Calculated values only: minimum direct gap, electron affinity and ionisation energy of 12 films that contain oxygen, obtained with CP2K 2026.2 at the PBE+D4 level. Relaxation of the structures was done separately, with PBE, before the runs listed here.

```
crystal        crystal structure    film  minimum direct gap (eV)  electron affinity (eV)  ionisation energy (eV)
TeO3(11-20)                 R-3c  10.1 Å                    0.161                     8.5                     8.7
Ga2O3(100)                  C2/m   6.1 Å                    2.043                     5.1                     7.1
Al2O3(10-11)                R-3c   4.0 Å                    3.503                     3.7                     7.0
LuInO3(100)                 C2/m  11.7 Å                    2.030                     4.2                     6.2
BiSbO4(010)                 Cmmm  14.9 Å                    1.440                     5.0                     6.1
AlGaO3(0001)                 R-3   4.5 Å                    2.743                     3.3                     6.0
ZnO(10-10)              wurtzite   8.5 Å                    1.064                     4.8                     5.9
ZnCdO2(11-20)               P3m1   5.2 Å                    1.151                     4.7                     5.8
NaAuO2(100)                 C2/m   8.9 Å                    1.276                     4.7                     5.5
MgO(001)               rock salt   4.3 Å                    3.398                     1.8                     5.2
BaO(110)               rock salt   7.9 Å                    1.814                     1.1                     2.7
Sr4As2O(100)              I4/mmm   4.9 Å                    0.845                     1.8                     2.7
```

A larger electron affinity tends to come with a higher ionisation energy in this set. Not every pair fits. ZnO(10-10) has 4.8 eV for the electron affinity and Al2O3(10-11) has 3.7 eV, but the ionisation energy of ZnO(10-10) (5.9 eV) is lower than that of Al2O3(10-11) (7.0 eV).